For 6 crystals that contain gold, the table gives the elastic constant C44, elastic constant C11 and density. The values come from calculations with r2SCAN+D3(BJ), carried out in GPAW.

| crystal | C44 (GPa) | C11 (GPa) | density (g/cm³) |
|---|---|---|---|
| Cd2AgAu (Heusler) | 56 | 111 | 12.00 |
| AuCl (P4_2/ncm) | 8 | 28 | 7.86 |
| LiAu (CsCl type) | 46 | 65 | 11.64 |
| AuBr (P4_2/ncm) | 9 | 30 | 8.30 |
| Zn2AgAu (Heusler) | 65 | 143 | 11.82 |
| AuI (P4_2/ncm) | 8 | 28 | 8.27 |

At 12.00 g/cm³, the density of Cd2AgAu is the highest in the table. At the other end stands AuCl, with 7.86 g/cm³. Crystals with a higher density tend to have a higher elastic constant C11 as well. One exception is Cd2AgAu. Its density of 12.00 g/cm³ exceeds the 11.82 g/cm³ of Zn2AgAu, but its elastic constant C11 (111 GPa) is lower than that of Zn2AgAu (143 GPa). Down the group, the density follows no single direction: AuCl 7.86 g/cm³, AuBr 8.30 g/cm³, AuI 8.27 g/cm³.